# Results for crystals of space group Cmm2: minimum optical phonon frequency, mean nearest-neighbour distance and bulk modulus

Below are the calculated minimum optical phonon frequency, mean nearest-neighbour distance and bulk modulus of 12 crystals of space group Cmm2. The calculations used EAM as implemented in LAMMPS 22 Jul 2025.

\begin{tabular}{lrrr}
\hline
crystal & min. optical phonon at Γ (cm⁻¹) & mean nearest-neighbour distance (Å) & bulk modulus (GPa) \\
\hline
Ni3Pd5 & 78.2 & 2.62 & 170.35 \\
Co7Cu & 128.2 & 2.50 & 180.90 \\
FeCo7 & 121.6 & 2.50 & 181.36 \\
TaAgW2 & 47.8 & 2.75 & 194.28 \\
TiTaW2 & 62.3 & 2.75 & 204.11 \\
Ta5W3 & 32.7 & 2.78 & 230.14 \\
Pd5Pt3 & 80.6 & 2.73 & 255.59 \\
TaWMo2 & 82.5 & 2.74 & 257.75 \\
Ta2W3Mo & 55.0 & 2.75 & 258.64 \\
TaW2Mo3 & 65.5 & 2.73 & 266.57 \\
TaW2Mo & 77.8 & 2.74 & 268.07 \\
W3Mo5 & 49.6 & 2.73 & 284.27 \\
\hline
\end{tabular}

Of all the entries, Co7Cu reaches the highest minimum optical phonon frequency and Ta5W3 the lowest, with 128.2 cm⁻¹ and 32.7 cm⁻¹ respectively. In most pairs of crystals, the one with the higher minimum optical phonon frequency has the smaller mean nearest-neighbour distance. The comparison of TaWMo2 with TaW2Mo3 runs against the tendency: the minimum optical phonon frequency of TaWMo2 is higher (82.5 cm⁻¹ against 65.5 cm⁻¹), whereas its mean nearest-neighbour distance is larger (2.74 Å against 2.73 Å). Averaged over the 8 crystals that contain tungsten, the minimum optical phonon frequency is 59.1 cm⁻¹, while the remaining crystals average 102.1 cm⁻¹.